**Calculated values: density of states near the Fermi level and maximum shift of a host atom of point defects in crystals that contain selenium**

The following table gives calculated density of states near the Fermi level and maximum shift of a host atom for 7 point defects in crystals that contain selenium. The calculations used GFN1-xTB as implemented in tblite.

```
crystal	crystal structure	defect	DOS within 0.4 eV of the Fermi level (states/eV per atom)	max. shift of a host atom (Å)
Pt3TeSe4S	Cm	S-on-Se antisite (site 2 of 4), cell of 27 atoms	0.188	0.084
ZrSe3	P2_1/m	Se vacancy (site 2 of 3), cell of 31 atoms	0.201	1.167
TaMo3Se8	P-6m2	Se vacancy (site 3 of 4), cell of 35 atoms	0.330	0.288
PtSe2	CdI2 type	Pt interstitial, −1.5% biaxial strain in the (0001) plane, cell of 28 atoms	0.441	0.349
ZrSeS	P6_3mc	Se interstitial, cell of 25 atoms	0.566	1.145
NbWSe2S2	–	Se-on-S antisite (next to 1 Nb and 2 W), sheet, cell of 36 atoms	0.569	0.037
TiMoSe2S2	P-6m2	S-on-Mo antisite, cell of 24 atoms	0.737	0.546
```

- Across the table, the density of states near the Fermi level and the maximum shift of a host atom vary without a recognizable connection.
- Among the crystals listed, the Se vacancy in ZrSe3 has the largest maximum shift of a host atom, at 1.167 Å, and the Se-on-S antisite in NbWSe2S2 the smallest maximum shift of a host atom, at 0.037 Å.
- The density of states near the Fermi level hardly distinguishes the Se interstitial in ZrSeS from the Se-on-S antisite in NbWSe2S2, at 0.566 states/eV per atom and 0.569 states/eV per atom, whereas the maximum shift of a host atom differs clearly: 1.145 Å against 0.037 Å.